## Point defects in crystals that contain cadmium with their calculated maximum atomic spin moment and maximum gap near the Fermi level

For each of 8 point defects in crystals that contain cadmium, the table shows the maximum atomic spin moment and maximum gap near the Fermi level. These figures were computed with PBEsol, using GPAW 26.7.0.

```
crystal	crystal structure	defect	max. spin moment of an atom (μB)	max. gap near the Fermi level (eV)
Mg2CdO3	C2/m	5.56% P	0.20	0.9
Mg3CdO4	Pm-3m	Mg vacancy, cell of 31 atoms	0.00	1.6
Al4CdO7	C2/c	12.5% Hg	0.18	2.2
Zn3CdS4	P-43m	Sb-doped, cell of 32 atoms	0.17	1.2
Cr2CdS4	spinel	25% Co	2.66	0.4
MnCd4Te5	I-4	Te vacancy (next to 4 Cd), cell of 29 atoms	4.08	0.8
MgZnCdO3	Cm	25% Ag	0.31	0.4
Zn3Cd3Se2S4	P3m1	Cd vacancy (site 3 of 3), cell of 35 atoms	0.01	1.0
```

- As a rule here, the maximum gap near the Fermi level is smaller in crystals whose maximum atomic spin moment is larger.
- Not every crystal fits. Al4CdO7 with 12.5% Hg has the larger maximum atomic spin moment (0.18 μB, against 0.01 μB for the Cd vacancy in Zn3Cd3Se2S4) but the larger maximum gap near the Fermi level (2.2 eV, against 1.0 eV).
- The maximum atomic spin moment is largest for the Te vacancy in MnCd4Te5, at 4.08 μB, and smallest for the Mg vacancy in Mg3CdO4, at 0.00 μB.